## Crystals of space group P4/mmm that contain cobalt: Debye temperature and elastic constant C44

Using the unnamed code with r2SCAN, the Debye temperature and elastic constant C44 were calculated for 16 crystals of space group P4/mmm that contain cobalt. The table shows the results.

```
crystal	elastic Debye temperature (K)	C44 (GPa)
CoNiSn2	173.72	14.3
Al4GaCo5	635.63	155.4
CoRuMo2	473.49	152.3
AlCo2Mo	612.65	185.2
TiAlCo2	592.67	125.2
Mn4Co3Pt	462.03	124.0
Mn4Co3Ni	536.45	132.1
Sc2GaCo	407.87	79.3
Mn4Co3Pd	480.64	112.1
AlCo2W	531.49	189.5
TaCo2Rh	486.09	193.4
In4CoPd	245.24	33.3
Al6Co3PtRu2	533.00	129.1
TaAlCo2	447.83	127.3
Al5Co4Pt	567.59	134.4
Sc2AlCo	436.86	82.5
```

Looking at the Debye temperature column, the highest value belongs to Al4GaCo5 (635.63 K) and the lowest to CoNiSn2 (173.72 K). A higher elastic constant C44 mostly goes with a higher Debye temperature in this table.

Against this tendency, CoRuMo2 has a higher elastic constant C44 than TiAlCo2 (152.3 GPa against 125.2 GPa) and still a lower Debye temperature (473.49 K against 592.67 K). The series Mn4Co3Ni 536.45 K, Mn4Co3Pd 480.64 K, Mn4Co3Pt 462.03 K replaces one element by the next in its group, and each step lowers the Debye temperature. Splitting the table, the 8 crystals that contain aluminium give a mean Debye temperature of 544.72 K and the remaining ones 408.19 K.